Calculations with r2SCAN+D3(BJ) in GPAW 26.7.0 gave band gap and electron affinity for 13 sheets that contain selenium. The table collects the results. Before these calculations, all structures were relaxed with PBE+D3(BJ).

| crystal | form | band gap (eV) | electron affinity (eV) |
|---|---|---|---|
| GeSnSe4 | 3 layers | 0.22 | 5.76 |
| GeSnSe2S2 | 3 layers | 0.42 | 5.60 |
| SnSe2 | 2 layers | 0.89 | 5.34 |
| Bi2TeSe2 | 2 layers | 0.98 | 4.70 |
| Bi2Se3 | 2 layers | 0.73 | 5.03 |
| BiSbTeSe2 | single layer | 1.19 | 4.56 |
| GaSe | 2 layers | 1.99 | 3.73 |
| Bi2Te2Se | 2 layers | 0.71 | 4.51 |
| Sb2Se3 | single layer | 0.83 | 4.74 |
| Al2SeS | 2 layers | 2.07 | 4.02 |
| InSe | turned 180°, Se over a hollow | 1.40 | 4.48 |
| HgSnSe2 | single layer | 1.62 | 4.20 |
| GeSn2Se6 | single layer | 0.60 | 5.49 |

The band gap ranges from 0.22 eV for GeSnSe4 to 2.07 eV for Al2SeS. Crystals with a larger electron affinity mostly have a smaller band gap. The rule has exceptions.

One exception is SnSe2. Its electron affinity of 5.34 eV exceeds the 4.51 eV of Bi2Te2Se. Its band gap, 0.89 eV, is nevertheless larger than the 0.71 eV of Bi2Te2Se. The 3 crystals that contain germanium have a mean band gap of 0.41 eV. For the others the mean is 1.24 eV.